Films that contain aluminium: computed density of states near the Fermi level and work function

The table below lists the density of states near the Fermi level and work function of 10 films that contain aluminium, all calculated with r2SCAN in the unnamed plane-wave code. Before these calculations, all structures were relaxed with PBEsol.

| crystal | crystal structure | film | DOS within 0.2 eV of the Fermi level (states/eV per atom) | work function (eV) |
|---|---|---|---|---|
| AlCo2Cu(001) | C2/c | 6.2 Å | 0.5 | 4.65 |
| Al3Cu4(11-20) | R-3m | 6.7 Å | 0.3 | 4.33 |
| ZrAl3(100) | I4/mmm | 8.0 Å | 0.5 | 4.33 |
| TiNbAl2Ru4(10-10) | R-3m | 5.0 Å | 0.7 | 4.17 |
| AlNiCu(11-20) | P3m1 | 8.0 Å | 0.6 | 4.39 |
| NbAl2Ni(100) | I-4m2 | 5.7 Å | 0.6 | 4.28 |
| TaNbAl6(010) | C2/m | 3.8 Å | 0.9 | 4.28 |
| TiAlMoC(11-20) | P-3m1 | 6.0 Å | 0.7 | 3.61 |
| AlB2PN2(100) | Imm2 | 6.4 Å | 0.1 | 4.24 |
| AlGaNi4Re2(100) | C2/m | 10.6 Å | 1.1 | 4.79 |

Here, work function and density of states near the Fermi level vary without any clear connection between them. Of all the entries, AlGaNi4Re2(100) reaches the largest work function and TiAlMoC(11-20) the smallest work function, at 4.79 eV and 3.61 eV respectively. Close in work function (4.28 eV and 4.24 eV), the crystals NbAl2Ni(100) and AlB2PN2(100) are far apart in density of states near the Fermi level, at 0.6 states/eV per atom and 0.1 states/eV per atom.